Values of minimum direct gap, layer spacing and effective hole mass were calculated for 10 sheets that contain sulfur using rev-vdW-DF2 in VASP 6.6.1 and are tabulated here.

```
crystal,form,minimum direct gap (eV),layer spacing (Å),hole mass (mₑ)
Ge5Sn3Se4S4,2 layers,0.5,11.11,0.3
ZrS2,5 layers,1.6,5.82,3.2
WMoTe2S2,3 layers,1.2,6.89,3.6
GeSnS2,4 layers,0.7,5.45,0.4
SnPS3,3 layers,1.7,6.45,0.6
Sn2SeS3,3 layers,0.9,5.95,0.5
Sn2Se3S,3 layers,0.7,6.05,0.4
GaInS3,2 layers,1.9,9.60,1.6
Hf2Se3S,2 layers,0.6,6.12,0.2
PbSnS2,2 layers,1.3,5.66,0.3
```

Across the table, WMoTe2S2 is at the top end of the effective hole mass range with 3.6 mₑ, and Hf2Se3S is at the bottom end with 0.2 mₑ. The minimum direct gap mostly increases along with the effective hole mass, with some exceptions. WMoTe2S2 is an exception to this: its effective hole mass is larger than that of SnPS3 (3.6 mₑ against 0.6 mₑ), yet its minimum direct gap is smaller (1.2 eV against 1.7 eV). A mean effective hole mass of 0.4 mₑ is found for the 6 crystals that contain tin. The other crystals average 2.1 mₑ.